# Survey of point defects in crystals that contain cadmium: maximum atomic spin moment and maximum gap near the Fermi level

Calculations with PBE in VASP give the maximum atomic spin moment and maximum gap near the Fermi level of the 8 point defects in crystals that contain cadmium listed below.

```
crystal    crystal structure                                      defect  max. spin moment of an atom (μB)  max. gap near the Fermi level (eV)
Cd2HgCl6                   –         Cd vacancy, sheet, cell of 26 atoms                             0.245                                 2.7
NbVZnCdO7                 P1                  Bi-doped, cell of 44 atoms                             0.375                                 2.5
MgCdS2                  P3m1                  Cu-doped, cell of 36 atoms                             0.357                                 1.6
AlInCdO4                Imma                In vacancy, cell of 27 atoms                             0.361                                 1.2
MgCd2S3                I-4m2                  Sb-doped, cell of 30 atoms                             0.218                                 1.0
ZnCdSn2O6                 R3  Sn vacancy (site 1 of 2), cell of 39 atoms                             0.431                                 0.9
ZnCdTe2                  R3m                                      25% Mn                             4.229                                 0.6
Al2CdTe4                 I-4  Al vacancy (site 1 of 2), cell of 34 atoms                             0.234                                 0.4
```

The maximum atomic spin moment ranges from 0.218 μB for Sb-doped MgCd2S3 to 4.229 μB for ZnCdTe2 with 25% Mn. In this table, the maximum atomic spin moment and the maximum gap near the Fermi level show no clear relation. The 3 crystals that contain zinc have a mean maximum atomic spin moment of 1.678 μB, the others one of 0.283 μB.